### Young's modulus, elastic constant C33 and mean nearest-neighbour distance of crystals of space group P4/mmm

For 13 crystals of space group P4/mmm we compute the Young's modulus, elastic constant C33 and mean nearest-neighbour distance with MACE-MPA-0, using MACE 0.3.16, and collect the results in the table below.

\begin{tabular}{lrrr}
\hline
crystal & Young's modulus (GPa) & C33 (GPa) & mean nearest-neighbour distance (Å) \\
\hline
TiCo6AgC2 & 232.9 & 370.23 & 2.0322 \\
BaEuTi2O6 & 242.7 & 306.10 & 2.1413 \\
BaSr2Ta3O9 & 189.7 & 330.70 & 2.1988 \\
Nb3SnPb2O9 & 131.9 & 281.82 & 2.2072 \\
Sr2HfPbO6 & 193.9 & 276.43 & 2.2525 \\
Al3FeCo4 & 268.2 & 289.19 & 2.4614 \\
Fe4Co3Rh & 255.8 & 292.75 & 2.4976 \\
Ta2NbCo9 & 296.6 & 346.73 & 2.5822 \\
Fe2NiPd & 183.4 & 274.78 & 2.6071 \\
HfCo2Ge & 111.0 & 209.56 & 2.6116 \\
TiTaCo2 & 53.3 & 193.43 & 2.6206 \\
HfTiZnPd & 91.3 & 130.76 & 2.7902 \\
MnGe3TeSe3 & 84.3 & 145.20 & 2.8376 \\
\hline
\end{tabular}

The mean nearest-neighbour distance and the elastic constant C33 largely run against each other: where the mean nearest-neighbour distance is larger, the elastic constant C33 is usually lower. One exception concerns Ta2NbCo9 and Nb3SnPb2O9: Ta2NbCo9 has the larger mean nearest-neighbour distance, 2.5822 Å compared with 2.2072 Å, but its elastic constant C33, 346.73 GPa, is higher than the 281.82 GPa of Nb3SnPb2O9.